For 8 crystals that contain indium, this entry gives extinction coefficient at 589 nm, shear modulus, bulk modulus and Debye temperature as obtained from PBEsol calculations in VASP.

| crystal | structure | extinction coefficient at 589 nm | shear modulus (GPa) | bulk modulus (GPa) | elastic Debye temperature (K) |
|---|---|---|---|---|---|
| TaNbIn2O8 | P2 | 0.000 | 68.3 | 178 | 447 |
| In2O3 | R-3c | 0.251 | 63.3 | 166 | 423 |
| AlInTe2 | I4/mcm | 1.355 | 18.8 | 29 | 195 |
| Mg4GaInAg2S8 | Amm2 | 0.166 | 18.0 | 62 | 271 |
| InAgSe2 | I-42d | 1.285 | 14.3 | 54 | 175 |
| In2S3 | Cc | 0.159 | 13.0 | 23 | 197 |
| AlInTe2 | Pnma | 2.819 | 11.5 | 20 | 155 |
| ScInAg2S4 | P2/m | 0.355 | 10.6 | 50 | 181 |

Crystals with a higher extinction coefficient at 589 nm tend to have a lower Debye temperature. Compared with In2S3, In2O3 has a higher extinction coefficient at 589 nm, 0.251 against 0.159. Even so, its Debye temperature of 423 K is higher than that of In2S3, 197 K. The 3 crystals that contain sulfur have a mean extinction coefficient at 589 nm of 0.227. The others average 1.142. The extinction coefficient at 589 nm ranges from 0.000 for TaNbIn2O8 to 2.819 for AlInTe2 (Pnma).